The following 7 crystals of space group I4/mmm are shown with volume per atom and density. The calculations used PET-OMat-S and were run in UPET. The mean atomic mass comes from the chemical formula, not from the calculations.

| crystal | volume per atom (Å³) | mean atomic mass (u) | density (g/cm³) |
|---|---|---|---|
| Te5Se3 | 28.9 | 109.36 | 6.29 |
| Si2Pb | 21.2 | 87.79 | 6.87 |
| Al2CoRu | 12.7 | 53.49 | 7.02 |
| LaRh2B2C | 13.1 | 63.06 | 8.02 |
| YOs2Si2 | 16.9 | 105.11 | 10.33 |
| TiTa2C3 | 10.9 | 74.30 | 11.29 |
| Co2W | 12.5 | 100.57 | 13.39 |

Crystals with a larger volume per atom mostly have a lower density. This does not hold for YOs2Si2 and Al2CoRu. YOs2Si2 has the larger volume per atom of the two, 16.9 Å³ against 12.7 Å³. Its density of 10.33 g/cm³ is higher than the 7.02 g/cm³ of Al2CoRu. The higher density of YOs2Si2 comes from heavier atoms. Their mean mass is 105.11 u, against 53.49 u for Al2CoRu. This outweighs the larger volume per atom of YOs2Si2. Density is mean atomic mass divided by volume per atom. Of these crystals, Te5Se3 has the largest volume per atom, at 28.9 Å³. TiTa2C3 has the smallest volume per atom, at 10.9 Å³. Al2CoRu and Co2W have nearly the same volume per atom, 12.7 Å³ and 12.5 Å³. Their density differs clearly, 7.02 g/cm³ against 13.39 g/cm³.